This table gives band gaps for 8 crystals of space group P2/c. The values are not measured. They were calculated with LDA, using SIESTA. Before these calculations, the structures had been relaxed with PBEsol, which is a different method. Unlike the other columns, the mean atomic mass is fixed by the formula and needs no calculation.

\begin{tabular}{lrr}
\hline
crystal & band gap (eV) & mean atomic mass (u) \\
\hline
TaInO4 & 3.437 & 59.96 \\
YTaO4 & 3.869 & 55.64 \\
TaGaO4 & 3.318 & 52.44 \\
ZnWO4 & 2.783 & 52.20 \\
TaAlO4 & 3.517 & 45.32 \\
TiMoSi4 & 0.000 & 42.69 \\
FeNiB2 & 0.000 & 34.04 \\
ZrTiO4 & 2.688 & 33.85 \\
\hline
\end{tabular}

The series TaAlO4 3.517 eV, TaGaO4 3.318 eV, TaInO4 3.437 eV differs in one element only, which moves down a group of the periodic table. Along the series the band gap goes up at some steps and down at others. The table shows a tendency for the mean atomic mass to increase with the band gap. Some crystals do not fit this tendency. Compare TaAlO4 and TaGaO4. TaAlO4 has the larger band gap, 3.517 eV against 3.318 eV. Its mean atomic mass, however, is lower: 45.32 u against 52.44 u. Split the table in two groups. The 4 crystals that contain tantalum have a mean band gap of 3.535 eV, and all others have a mean of 1.368 eV.

When comparing with measurements, expect band gaps from LDA to be smaller as a rule.